# Minimum direct gaps across crystals that contain antimony

Calculations with LAK in VASP gave the minimum direct gaps listed here. The table holds 10 crystals that contain antimony. These calculations start from structures relaxed with r2SCAN. The mean atomic mass is not a calculated result. It follows from the formula.

```
crystal,mean atomic mass (u),minimum direct gap (eV)
B5SbAsP3 (R3m),34.37,1.960
NaSb3H2O9 (P-1),35.62,2.584
Al5SbAsP3 (R3m),42.45,1.311
Mg6Sb3As (R-3m),58.60,0.565
Al2SbAs (R3m),62.66,1.302
Al2GaSbAs2 (I-4m2),65.88,1.737
Al5GaSb3As3 (P3m1),66.22,0.560
Y4Sb2S3 (P-43m),77.26,0.209
Ga3SbAs2 (Cm),80.13,0.292
GaSb (wurtzite),95.74,0.603
```

Compare minimum direct gap and mean atomic mass. In most cases, the crystal with the larger minimum direct gap has the lower mean atomic mass. The tendency does not hold for Al2GaSbAs2 and Mg6Sb3As. The minimum direct gap is 1.737 eV for Al2GaSbAs2 and 0.565 eV for Mg6Sb3As. The mean atomic mass is 65.88 u for Al2GaSbAs2 and 58.60 u for Mg6Sb3As, so higher for Al2GaSbAs2. NaSb3H2O9 has the largest minimum direct gap, at 2.584 eV. Y4Sb2S3 has the smallest, at 0.209 eV.